### Films that contain selenium: surface energy and band gap

Calculations with PBEsol, performed in VASP 6.6.1, yield the surface energy and band gap of the 12 films that contain selenium listed below.

```
crystal             crystal structure   film  surface energy (J/m²)  band gap (eV)
Zn3Te2Se(100)                    Imm2  4.2 Å                   0.29           2.42
ZnCd3Se4(11-20)                  P3m1  4.2 Å                   0.26           2.27
Zn2HgSe3(100)                    Imm2  4.1 Å                   0.26           1.84
ZnCd4Se2S3(100)                  Imm2  6.2 Å                   0.41           1.75
Zn5TeSe2S2(010)                  Imm2  8.0 Å                   0.39           1.53
SrMgSe2(110)                   P4/mmm  5.9 Å                   0.29           1.45
AlCdAsSe(11-20)                   R3m  6.2 Å                   0.56           1.09
KNi2Se2(100)                   I4/mmm  3.9 Å                   0.40           0.00
Ba2CoAg2Se2O2(100)             I4/mmm  4.0 Å                   0.74           0.00
SnSe(110)                   rock salt  6.4 Å                   0.56           0.00
NaCrSe2(11-20)                   R-3m  3.7 Å                   0.52           0.00
VSe(10-10)                  NiAs type  6.3 Å                   0.67           0.00
```

The mean band gap is 1.96 eV over the 5 crystals that contain zinc and 0.36 eV over the remaining ones. The surface energy and the band gap tend to move in opposite directions across the table. Of AlCdAsSe(11-20) and KNi2Se2(100), it is AlCdAsSe(11-20) that has the higher surface energy (0.56 J/m², against 0.40 J/m² for KNi2Se2(100)). Its band gap, however, is larger: 1.09 eV against 0.00 eV.